Calculation record: bulk modulus, mean nearest-neighbour distance, Young's modulus and formation energy of crystals that contain silver

The following table holds the bulk modulus, mean nearest-neighbour distance, Young's modulus and formation energy of 9 crystals that contain silver. The values come from calculations in SevenNet with SevenNet-l3i5.

```
crystal,bulk modulus (GPa),mean nearest-neighbour distance (Å),Young's modulus (GPa),formation energy (eV/atom)
AgAuSn2 (P3m1),63,2.86,34.76,-0.095
AlCo2Ag2Sb (P3m1),90,2.54,53.46,-0.029
AlCuAg2 (Pmm2),102,2.73,57.36,-0.064
GdAgPb (P6_3/mmc),60,3.02,59.91,-0.409
Cu4AgIr (Pm),160,2.58,113.52,0.136
AgPt2Ir (C2/m),171,2.73,129.82,0.172
Co2CuAg2Ir7 (Pm),187,2.60,146.16,0.102
Al4Ag3AuO8 (Imm2),157,1.98,151.59,-1.950
CuAgIrRu (P4mm),193,2.68,174.51,0.158
```

The formation energy is highest for AgPt2Ir, at 0.172 eV/atom, and lowest for Al4Ag3AuO8, at -1.950 eV/atom. Ordering the crystals by bulk modulus shows that the formation energy is generally higher where the bulk modulus is higher. Compared with AgAuSn2, Al4Ag3AuO8 has a higher bulk modulus (157 GPa against 63 GPa) but a formation energy that is lower (-1.950 eV/atom against -0.095 eV/atom). This pair runs against the tendency. Cu4AgIr and Al4Ag3AuO8 have nearly the same bulk modulus (160 GPa and 157 GPa) but clearly different formation energies (0.136 eV/atom and -1.950 eV/atom).

These results do not establish that all listed crystals can be made, and some of them are known only on paper.